This table covers 12 point defects in crystals that contain tellurium. It shows gap between filled and empty levels, maximum shift of a host atom and defect formation energy. These were computed with PBEsol, using the unnamed plane-wave code.

```
crystal	crystal structure	defect	gap between filled and empty levels (eV)	max. shift of a host atom (Å)	defect formation energy (eV)
Zn2BeTeSe2	P3m1	Te vacancy, cell of 23 atoms	1.54	1.4	3.72
Mo5Te2Se8	–	Te-on-Se antisite (site 4 of 8), sheet, cell of 30 atoms	1.45	0.1	0.70
ZnCd3Te2S2	Cmm2	Cd-on-Te antisite, cell of 32 atoms	0.88	0.8	1.90
Hg4TeS3	P-43m	S vacancy, cell of 31 atoms	0.46	0.8	0.99
Ga2Ag2Te3S	C2	S-on-Te antisite (site 1 of 2), cell of 32 atoms	0.36	0.3	-0.30
Te11Se	C2	O interstitial, cell of 37 atoms	0.26	0.4	-0.43
Zn2Hg3Te4Se	R3m	Te vacancy (site 4 of 4), cell of 29 atoms	0.00	0.9	1.64
Cd3Hg3Te3Se2S	Cm	Te-on-Se antisite, cell of 36 atoms	0.00	0.2	0.15
LiInTe2	I-42d	In vacancy, cell of 31 atoms	0.00	2.6	2.75
MgZn6Te7	R3m	Zn vacancy (site 5 of 6), cell of 41 atoms	0.00	0.2	2.25
YSiTe3	–	Si vacancy, sheet, cell of 39 atoms	0.00	1.4	2.80
HfTeSe	–	Te-on-Se antisite, sheet, cell of 48 atoms	0.00	0.0	0.82
```

- The largest maximum shift of a host atom in the table belongs to the In vacancy in LiInTe2. The smallest belongs to the Te-on-Se antisite in HfTeSe.
- There is a tendency here. A larger maximum shift of a host atom mostly means a higher defect formation energy.
- Compare the O interstitial in Te11Se with the Te-on-Se antisite in HfTeSe. The O interstitial in Te11Se has the larger maximum shift of a host atom: 0.4 Å against 0.0 Å. Its defect formation energy is lower, though: -0.43 eV against 0.82 eV.

The defects are neutral. Their energies are for atoms exchanged with the pure elements.